The table below collects the Poisson's ratio, transverse speed of sound, volume per atom and shear modulus of 10 crystals that contain potassium, all of which were calculated with PBE in VASP.

```
crystal,structure,Poisson's ratio,transverse speed of sound (km/s),volume per atom (Å³),shear modulus (GPa)
CsK3I2Br2,I4/mmm,0.281,1.4,46.69,5
KScPBr,R3m,0.277,2.4,27.15,18
KAgGeF6,F-43m,0.382,1.6,17.46,10
KTa2AgO6,P4/mmm,0.291,3.5,12.91,95
KBiO3,R-3,0.306,2.0,17.96,23
K2LiAlF6,Fm-3m,0.298,2.8,12.68,23
K4Ag2SbAs,Amm2,0.288,1.6,33.17,9
KPH2,P2_1/m,0.339,1.7,21.08,4
KLi2AgF4,I-4,0.351,1.9,14.18,12
K2Ca2SbAs,P4mm,0.283,2.0,36.85,10
```

On the whole, crystals with a larger volume per atom tend to have a lower shear modulus, although the tendency is not without exceptions. An exception can be seen in K2Ca2SbAs compared with KPH2, since K2Ca2SbAs has a larger volume per atom (36.85 Å³ as opposed to 21.08 Å³) but a higher shear modulus (10 GPa as opposed to 4 GPa).

A further exception is found for KScPBr and KAgGeF6. Of the two, KScPBr has the larger volume per atom (27.15 Å³ against 17.46 Å³), yet its shear modulus of 18 GPa is higher than the 10 GPa of KAgGeF6. Taken as a group, the 3 crystals that contain fluorine show a mean volume per atom of 14.77 Å³, compared with 27.97 Å³ for the others.

Calculations like these leave open whether all of the crystals can be produced, and a number of them have so far existed only on paper.